Results for crystals of space group Pm that contain germanium: mean nearest-neighbour distance and lattice parameter b

Calculations with LDA in CP2K provided the mean nearest-neighbour distance and lattice parameter b of the 12 crystals of space group Pm that contain germanium collected in the following table.

| crystal | mean nearest-neighbour distance (Å) | b (Å) |
|---|---|---|
| SiGe5Sb8 | 2.657 | 4.3193 |
| GeSnTe2 | 2.880 | 4.2630 |
| Si2Ge11Sn3 | 2.435 | 4.0478 |
| SiGe2Sn | 2.426 | 4.0451 |
| Si3Ge3Sn2 | 2.424 | 4.0290 |
| GeSnSe2 | 2.673 | 4.0266 |
| Si6GeSn | 2.361 | 3.9221 |
| GeSnS2 | 2.462 | 3.7832 |
| Ni4SiGe3 | 2.275 | 3.3771 |
| Co2Ni2Si3Ge | 2.244 | 3.1537 |
| Ni3Si2Ge | 2.294 | 3.0845 |
| CdGeH2O4 | 1.399 | 3.0084 |

In general, the lattice parameter b tends to be larger where the mean nearest-neighbour distance is larger. GeSnSe2 and Si2Ge11Sn3 do not follow the tendency. The mean nearest-neighbour distance is 2.673 Å for GeSnSe2 and 2.435 Å for Si2Ge11Sn3, so larger for GeSnSe2, while the lattice parameter b of GeSnSe2 (4.0266 Å) is smaller than that of Si2Ge11Sn3 (4.0478 Å). The series GeSnS2 3.7832 Å, GeSnSe2 4.0266 Å, GeSnTe2 4.2630 Å, in which one element is exchanged for heavier members of its group, shows a lattice parameter b that increases at each step.